# Crystals of three elements and their minimum direct gap, effective electron mass and effective hole mass

This table holds the minimum direct gap, effective electron mass and effective hole mass of 10 crystals of three elements. The numbers come from r2SCAN calculations run in VASP. The crystal structures were relaxed beforehand with another method, PBE. No calculation is needed for the mean atomic mass. The formula gives it.

\begin{tabular}{lrrrr}
\hline
crystal & mean atomic mass (u) & minimum direct gap (eV) & electron mass (mₑ) & hole mass (mₑ) \\
\hline
Na2HCl (P4/mbm) & 20.6 & 3.89 & 0.474 & 1.12 \\
LiMgP (P-62m) & 20.7 & 1.09 & 0.306 & 0.37 \\
Al5AsP4 (R3m) & 33.4 & 2.69 & 0.331 & 0.39 \\
Al6GaAs7 (R3m) & 54.0 & 1.64 & 0.125 & 0.26 \\
ZrHfO4 (R-3m) & 55.6 & 4.09 & 0.974 & 0.71 \\
MgTeO (R3) & 56.0 & 0.67 & 0.537 & 0.63 \\
TaInO4 (P2/c) & 60.0 & 4.24 & 1.049 & 2.06 \\
AlIn3P4 (P-43m) & 61.9 & 1.54 & 0.121 & 0.25 \\
CaPbO2 (Pmma) & 69.8 & 1.90 & 0.274 & 0.39 \\
AlIn3As4 (P-43m) & 83.9 & 0.47 & 0.033 & 0.09 \\
\hline
\end{tabular}

Of all crystals in the table, TaInO4 has the largest effective hole mass (2.06 mₑ). AlIn3As4 has the smallest effective hole mass (0.09 mₑ). As a rule, a larger effective hole mass comes with a larger effective electron mass. There may be exceptions. Take Na2HCl and ZrHfO4. The effective hole mass of Na2HCl is larger (1.12 mₑ vs. 0.71 mₑ), but its effective electron mass is smaller (0.474 mₑ vs. 0.974 mₑ). This goes against the trend.